Listed here are the layer spacing, mean nearest-neighbour distance, band gap and energy above the bulk of 8 sheets that contain gallium. All values were obtained from LDA calculations run in CP2K.

| crystal | form | layer spacing (Å) | mean nearest-neighbour distance (Å) | band gap (eV) | energy above the bulk (J/m²) |
|---|---|---|---|---|---|
| GaCuI4 | 2 layers | 6.600 | 2.7723 | 0.0 | 0.14 |
| Ga4Se3S | 2 layers | 7.819 | 2.3908 | 1.6 | 0.15 |
| GaS | 2 layers | 7.542 | 2.3129 | 1.9 | 0.17 |
| GaTlGe2Te2 | 2 layers | 11.795 | 2.5720 | 0.0 | 0.18 |
| GaInS2 | 2 layers | 7.827 | 2.4121 | 1.4 | 0.18 |
| Ga2TeSe | 4 layers | 8.020 | 2.4798 | 0.4 | 0.19 |
| GaTlSeS | 3 layers | 7.917 | 2.5018 | 0.0 | 0.21 |
| ScGaS3 | 3 layers | 8.868 | 2.3214 | 0.0 | 0.50 |

Where a crystal has a higher energy above the bulk than another, its layer spacing is in most cases larger as well. Exceptions exist, such as GaTlSeS compared with GaTlGe2Te2. The energy above the bulk of GaTlSeS (0.21 J/m²) is higher than that of GaTlGe2Te2 (0.18 J/m²), but its layer spacing (7.917 Å) is smaller than 11.795 Å. Of all entries, GaTlGe2Te2 has the largest layer spacing, at 11.795 Å, while GaCuI4 has the smallest layer spacing, at 6.600 Å.